The table lists elastic constant C13, transverse speed of sound, shear modulus and elastic constant C44 for 15 crystals that contain rhodium, calculated with PET-OMat-S in UPET.

| crystal | structure | C13 (GPa) | transverse speed of sound (km/s) | shear modulus (GPa) | C44 (GPa) |
|---|---|---|---|---|---|
| Al5NiRh4 | P4/m | 139 | 2.356 | 42 | 107.57 |
| Ti3Rh2Mo | P4/mmm | 114 | 2.540 | 52 | 50.75 |
| Zr2Rh3Mo | R-3m | 139 | 2.683 | 69 | 47.83 |
| Al4CoRh | R-3m | 95 | 2.696 | 34 | 31.52 |
| Ti2RhRu | P4/mmm | 158 | 2.718 | 62 | 66.23 |
| AlRh | P3m1 | 81 | 2.822 | 59 | 35.27 |
| AlRh | NiAs type | 136 | 2.945 | 66 | 61.00 |
| Al3NiRhIr | P4mm | 162 | 3.062 | 86 | 114.92 |
| AlRh2Ir | P4/mmm | 175 | 3.085 | 120 | 140.01 |
| Co2RhW | P4/mmm | 181 | 3.189 | 136 | 178.59 |
| Co2Rh | CdI2 type | 93 | 3.231 | 105 | 87.92 |
| TaNbRh6 | P4/mmm | 180 | 3.370 | 142 | 179.87 |
| NiRhRu | I4mm | 184 | 3.411 | 131 | 166.78 |
| Al3CoNiRh | P4mm | 141 | 3.489 | 82 | 116.62 |
| NbCo2Rh | P4/mmm | 159 | 3.541 | 125 | 166.03 |

- Crystals with a higher elastic constant C13 mostly have a higher elastic constant C44 as well.
- The tendency does not hold for Zr2Rh3Mo and Co2Rh. Despite a higher elastic constant C13 (139 GPa against 93 GPa), Zr2Rh3Mo has a lower elastic constant C44, 47.83 GPa against 87.92 GPa.
- Of all entries, NiRhRu shows the highest elastic constant C13 (184 GPa) and AlRh (P3m1) the lowest (81 GPa).